Calculated ionisation energy, band gap and electron affinity for 8 films with (111) faces are given in the table. The calculations used r2SCAN as implemented in the unnamed plane-wave code.

```
crystal        crystal structure                              film  ionisation energy (eV)  band gap (eV)  electron affinity (eV)
CaF2(111)               fluorite                            12.6 Å                   8.496          7.609                   0.887
Ca3Cl2F4(111)                  –            9 Å, Cl at the surface                   8.963          6.183                   2.780
Ca3Br2F4(111)                  –            9 Å, Br at the surface                   7.837          4.827                   3.010
CdF2(111)               fluorite                             9.5 Å                   8.606          3.988                   4.618
Cd3Cl2F4(111)                  –           10 Å, Cl at the surface                   8.569          3.556                   5.013
Cs2SnCl6(111)              Fm-3m                             6.2 Å                   7.135          3.515                   3.620
Mg2C(111)           antifluorite                            18.8 Å                   3.018          1.141                   1.877
Ge3F(111)                      –  10 Å, H-capped, F at the surface                   7.175          0.536                   6.639
```

There is a general tendency for the band gap to be larger in crystals whose ionisation energy is higher, with some departures. An exception is CdF2(111): its ionisation energy (8.606 eV) is higher than that of CaF2(111) (8.496 eV), yet its band gap (3.988 eV) is smaller than that of CaF2(111) (7.609 eV).